**Calculated work function, mean nearest-neighbour distance and surface energy of films with (010) faces**

In this exercise we work with 11 films with (010) faces, whose work function, mean nearest-neighbour distance and surface energy were computed at the PBEsol level in the unnamed code.

| crystal | crystal structure | film | work function (eV) | mean nearest-neighbour distance (Å) | surface energy (J/m²) |
|---|---|---|---|---|---|
| PdPtTe4(010) | P2_1/c | 13.5 Å | 4.6 | 2.6865 | 0.40 |
| LiAuAsCl(010) | Pmmn | 11.9 Å | 4.8 | 2.4557 | 0.49 |
| LiTi2O4(010) | Imm2 | 6.0 Å | 2.6 | 1.9117 | 0.87 |
| Zr4CrN5(010) | Immm | 6.8 Å | 2.7 | 2.1774 | 1.48 |
| AlCu3(010) | P2_1/m | 5.4 Å | 4.3 | 2.4249 | 1.71 |
| AgAu2Pt3(010) | Amm2 | 8.3 Å | 5.1 | 2.6560 | 1.74 |
| NiGe(010) | Pnma | 8.6 Å | 4.8 | 2.3100 | 1.75 |
| Ta2As3P(010) | Cm | 8.3 Å | 4.7 | 2.5208 | 1.96 |
| TaNbAl6(010) | C2/m | 3.8 Å | 4.3 | 2.6477 | 2.20 |
| VW2Si6(010) | C2/m | 9.0 Å | 4.4 | 2.5167 | 2.50 |
| TiPtSi(010) | Pnma | 7.6 Å | 4.7 | 2.4426 | 2.55 |

Comparing surface energy with work function row by row, no consistent pattern appears. The surface energy ranges from 0.40 J/m² for PdPtTe4(010) up to 2.55 J/m² for TiPtSi(010).